Computed mean nearest-neighbour distance and elastic constant C13 for crystals of space group R3 that contain oxygen

The table lists the mean nearest-neighbour distance and elastic constant C13 of 16 crystals of space group R3 that contain oxygen, all calculated with SevenNet-0 in SevenNet.

| crystal | mean nearest-neighbour distance (Å) | C13 (GPa) |
|---|---|---|
| ScAlInBiO6 | 2.0365 | 61.61 |
| CsKPbH6O6 | 1.3268 | 21.95 |
| Sc2GaInO6 | 2.0391 | 113.05 |
| Zn2SiSnO6 | 1.8876 | 122.24 |
| Sc2AlInO6 | 1.9965 | 111.05 |
| Cu2GeSnO6 | 1.9344 | 64.85 |
| Hf2FeNiO6 | 2.0513 | 83.83 |
| AlGa2InO6 | 1.9456 | 110.09 |
| Mg2TiSiO6 | 1.8738 | 82.96 |
| KNaNb2O6 | 2.0441 | 52.69 |
| MgZnSiGeO6 | 1.8655 | 77.26 |
| Li2NbAsO6 | 1.9324 | 14.76 |
| Li2Ta3NbAg2O12 | 2.0022 | 68.22 |
| HfZn2GeO6 | 1.9575 | 131.80 |
| LiTaNbAgO6 | 1.9969 | 66.98 |
| AlGaO3 | 1.8955 | 77.52 |

For these crystals, knowing the mean nearest-neighbour distance says little about the elastic constant C13.

It remains open from calculations of this kind whether all these crystals can be made, since some exist only on paper.